Formation energy, mean nearest-neighbour distance and density of crystals of space group P3m1

The table lists the formation energy, mean nearest-neighbour distance and density of 11 crystals of space group P3m1, calculated with MACE-MPA-0+D3(BJ) in MACE. Unlike the other columns, the mean atomic mass is obtained directly from the formula and not from the calculations.

| crystal | formation energy (eV/atom) | mean atomic mass (u) | mean nearest-neighbour distance (Å) | density (g/cm³) |
|---|---|---|---|---|
| ZrSi2SnO8 | -2.45 | 33 | 1.75 | 2.4 |
| Hf2TiSnO8 | -2.81 | 54 | 1.89 | 3.1 |
| Ga8Te2Se3S3 | -0.54 | 72 | 2.45 | 4.8 |
| Mg3Se2S | -1.32 | 44 | 2.51 | 2.9 |
| GaIn3Te2Se2 | -0.37 | 103 | 2.69 | 5.5 |
| MgZn2O3 | -2.00 | 34 | 1.98 | 4.7 |
| Al3As2P | -0.47 | 44 | 2.41 | 3.3 |
| Si2PbC3 | 0.42 | 50 | 1.95 | 6.4 |
| In3AsP2 | -0.18 | 80 | 2.57 | 5.0 |
| MgZnCd2Se4 | -0.76 | 79 | 2.56 | 4.9 |
| ZnSnO2 | -1.31 | 54 | 2.09 | 6.0 |

Of the crystals listed, Si2PbC3 has the highest formation energy (0.42 eV/atom) and Hf2TiSnO8 the lowest (-2.81 eV/atom). In general, the formation energy is higher where the density is higher. ZnSnO2 and Al3As2P are one exception. ZnSnO2 has the higher density of the two, 6.0 g/cm³ compared with 3.3 g/cm³, while its formation energy, -1.31 eV/atom, is lower than that of Al3As2P, -0.47 eV/atom. Averaged over the 4 crystals that contain oxygen, the formation energy is -2.14 eV/atom. Over the other crystals it is -0.46 eV/atom.